# Computed degree of spin polarisation near the Fermi level and density of states near the Fermi level for crystals of space group P4mm

The table below lists 15 crystals of space group P4mm with their degree of spin polarisation near the Fermi level and density of states near the Fermi level, all calculated with PBE in FLEUR MaX-R8.1. These runs start from structures that had already been relaxed with PBEsol.

```
crystal,degree of spin polarisation (%),DOS within 0.2 eV of the Fermi level (states/eV per atom)
Co2Ni2Pt3Ru,36,1.2
MnFeCo3Ni3,3,1.2
Co3Ni3Pt2,59,1.1
Ti2CoCu,25,1.0
FeCo3Ni3Pt,61,1.0
Fe2Pd3Pt3,39,1.0
CrInFeCu,30,0.9
Co3Cu3Pt2,54,0.9
ScMnCoMo,69,0.9
Fe3NiPt,41,0.8
MnFeNiPt,33,0.7
Na2Mn2BiAs,18,0.7
CoCu2Pt,40,0.7
Na2Mn2SbAs,22,0.6
Mn2Cu2SbAs,39,0.6
```

There is no clear trend between the degree of spin polarisation near the Fermi level and the density of states near the Fermi level here. The mean degree of spin polarisation near the Fermi level is 45 % among the 8 crystals that contain platinum and 29 % among the others. MnFeCo3Ni3 sits at the low end with a degree of spin polarisation near the Fermi level of 3 %, and ScMnCoMo at the high end with 69 %.